### Band gap and ionisation energy computed for films with (10-10) faces

This section treats 11 films with (10-10) faces. The table gives their band gap and ionisation energy, each computed with r2SCAN in VASP. The crystal structures used here come from an earlier relaxation with PBEsol.

| crystal | crystal structure | film | band gap (eV) | ionisation energy (eV) |
|---|---|---|---|---|
| GaN(10-10) | wurtzite | 5.5 Å | 2.288 | 5.952 |
| Al2BN3(10-10) | – | 8 Å, B at the surface | 3.725 | 6.712 |
| ZnO(10-10) | wurtzite | 11.2 Å | 1.266 | 5.993 |
| MgTe(10-10) | wurtzite | 11.9 Å | 3.099 | 6.140 |
| MgS(10-10) | P6_3mc | 10.4 Å | 3.057 | 6.332 |
| SiC(10-10) | wurtzite | 8.0 Å, H-capped | 3.368 | 5.187 |
| LiSbTe2(10-10) | P-3m1 | 7.4 Å | 1.160 | 5.184 |
| K2Sn2AsP(10-10) | – | 7 Å, P at the surface | 0.512 | 3.129 |
| Li3LaBi2(10-10) | P-3m1 | 16.2 Å | 0.321 | 3.849 |
| KSnAs(10-10) | – | 7 Å, As at the surface | 0.529 | 3.253 |
| InP(10-10) | wurtzite | 3.6 Å | 2.109 | 5.446 |

Al2BN3(10-10) shows the highest ionisation energy in the table (6.712 eV), while K2Sn2AsP(10-10) shows the lowest (3.129 eV). The table shows a general tendency for the band gap to rise as the ionisation energy rises. Compare ZnO(10-10) with SiC(10-10). The ionisation energy of ZnO(10-10) is higher (5.993 eV against 5.187 eV), while its band gap is smaller (1.266 eV against 3.368 eV). Consider SiC(10-10) and LiSbTe2(10-10). Their ionisation energy nearly coincides at 5.187 eV and 5.184 eV, while the band gap takes the distinct values 3.368 eV and 1.160 eV.